Table of distance to the site's neighbours and substitution energy for point defects in crystals that contain scandium

Here you find 12 point defects in crystals that contain scandium with their distance to the site's neighbours and substitution energy, each calculated with PBEsol in the unnamed code.

| crystal | crystal structure | defect | mean distance to neighbours (Å) | substitution energy (eV) |
|---|---|---|---|---|
| LaSc2RuO6 | R3 | Al-doped, cell of 40 atoms | 1.97 | -6.0 |
| ScAl3O6 | R3 | N-doped, cell of 40 atoms | 2.03 | 5.4 |
| Sc2GaInO6 | R3 | Sn-doped, cell of 40 atoms | 2.11 | 2.1 |
| ScZrAgSe4 | Imma | N-doped, cell of 56 atoms | 2.11 | 1.0 |
| YScSiO5 | C2 | Cl-doped, cell of 32 atoms | 2.14 | 5.6 |
| Sc4Al2GaInN8 | P2/m | Zn-doped, cell of 32 atoms | 2.22 | 3.5 |
| ScCu2N2Cl | P-6m2 | Zr-doped, cell of 24 atoms | 2.24 | -0.6 |
| Sc2GaInN4 | P2_1/m | Cd-doped, cell of 32 atoms | 2.30 | 2.5 |
| Sc2Au2GeSn | P-4m2 | Mg-doped, cell of 24 atoms | 2.69 | 1.3 |
| Sc4Ir7Si6 | Im-3m | Hf-doped, cell of 34 atoms | 2.85 | 0.1 |
| ScOs2 | P6_3/mmc | Hf-doped, cell of 36 atoms | 3.06 | 0.0 |
| Sc6InCd | P-6m2 | Ta-doped, cell of 24 atoms | 3.08 | 0.9 |

The substitution energy and the distance to the site's neighbours show no clear relation in this table. Cl-doped YScSiO5 has the highest substitution energy in the table, 5.6 eV, and Al-doped LaSc2RuO6 has the lowest, -6.0 eV.

For the defect energies, we use neutral defects and exchange atoms with the pure elements.